### Minimum direct gap and mean nearest-neighbour distance across single layers

All values in the following table come from rSCAN calculations in GPAW and give the minimum direct gap and mean nearest-neighbour distance of 20 single layers.

| crystal | minimum direct gap (eV) | mean nearest-neighbour distance (Å) |
|---|---|---|
| PbI2 | 3.21 | 3.26 |
| Bi2Te3 | 1.45 | 3.11 |
| ZnCdI4 | 2.68 | 2.90 |
| HfTeSe | 1.00 | 2.74 |
| GaInTe2 | 1.73 | 2.69 |
| ZnCdBr4 | 4.01 | 2.66 |
| CdCl2 | 4.64 | 2.64 |
| SnSeS | 1.75 | 2.63 |
| In2SeS | 2.12 | 2.58 |
| GaInSe2 | 2.00 | 2.56 |
| ZnCdCl4 | 4.81 | 2.50 |
| Ge2Se3S | 0.42 | 2.48 |
| PtSeS | 1.85 | 2.44 |
| Ga2SeS | 2.74 | 2.40 |
| HfSeO | 2.05 | 2.31 |
| AlBSb2 | 1.20 | 2.25 |
| CdF2 | 4.56 | 2.24 |
| ZnCdF4 | 4.63 | 2.07 |
| AlBAs2 | 1.82 | 2.05 |
| BN | 5.35 | 1.44 |

The largest mean nearest-neighbour distance in the table belongs to PbI2 (3.26 Å), and the smallest to BN (1.44 Å). The mean nearest-neighbour distance does not follow the minimum direct gap in any recognisable pattern across this set.